Table of lattice parameter a, band gap and formation energy for crystals of space group P6_222 that contain silicon

For 7 crystals of space group P6_222 that contain silicon I calculated the lattice parameter a, band gap and formation energy with PBE, using VASP, and collected the results below.

| crystal | a (Å) | band gap (eV) | formation energy (eV/atom) |
|---|---|---|---|
| NbSi2 | 4.81 | 0.0 | -0.56 |
| SiSe2 | 6.82 | 0.8 | -0.20 |
| SiS2 | 6.36 | 1.9 | -0.39 |
| SiO2 | 5.11 | 5.5 | -2.80 |
| WSi2 | 4.62 | 0.0 | -0.27 |
| TaSi2 | 4.81 | 0.0 | -0.47 |
| VSi2 | 4.57 | 0.0 | -0.49 |

Of all the crystals here, VSi2 has the smallest lattice parameter a, 4.57 Å, and SiSe2 the largest, 6.82 Å. On the whole, band gap goes up with lattice parameter a: where the lattice parameter a is larger, the band gap tends to be larger too. Compare SiSe2 and SiO2: SiSe2 has a lattice parameter a of 6.82 Å and SiO2 one of 5.11 Å, so SiSe2 has the larger lattice parameter a. Its band gap is smaller, though: 0.8 eV for SiSe2, 5.5 eV for SiO2.